**Summary of minimum direct gap and ionisation energy across films with (110) faces**

Below are minimum direct gap and ionisation energy of 9 films with (110) faces. All values come from SCAN calculations run in VASP 6.6.1. The crystal structures had been relaxed with r2SCAN before these calculations.

\begin{tabular}{lrrrr}
\hline
crystal & crystal structure & film & minimum direct gap (eV) & ionisation energy (eV) \\
\hline
ZrCoBi(110) & half-Heusler & 8.8 Å & 0.377 & 4.196 \\
CdSnAs2(110) & I-42d & 8.6 Å & 0.903 & 5.125 \\
AlSb(110) & zinc blende & 6.6 Å & 0.624 & 5.131 \\
SiC(110) & zinc blende & 4.6 Å, H-capped & 3.284 & 5.434 \\
HgSe(110) & zinc blende & 13.0 Å & 0.400 & 5.456 \\
MgGeP2(110) & I-42d & 8.2 Å & 1.256 & 5.605 \\
Si3Ge(110) & Pmma & 4.1 Å, H-capped & 3.226 & 5.935 \\
SrCl2(110) & fluorite & 12.2 Å & 5.261 & 6.439 \\
GeO2(110) & I-42d & 9.0 Å & 2.813 & 8.472 \\
\hline
\end{tabular}

The ionisation energy and the minimum direct gap tend to rise together, with some exceptions. HgSe(110) and CdSnAs2(110) run against this: HgSe(110) has the higher ionisation energy (5.456 eV against 5.125 eV), yet its minimum direct gap is smaller, 0.400 eV against 0.903 eV. A further exception: MgGeP2(110) has the higher ionisation energy (5.605 eV against 5.434 eV), yet its minimum direct gap is smaller than that of SiC(110) (1.256 eV against 3.284 eV). For SiC(110) and HgSe(110) the ionisation energy is close, 5.434 eV against 5.456 eV, while the minimum direct gap clearly differs, 3.284 eV against 0.400 eV.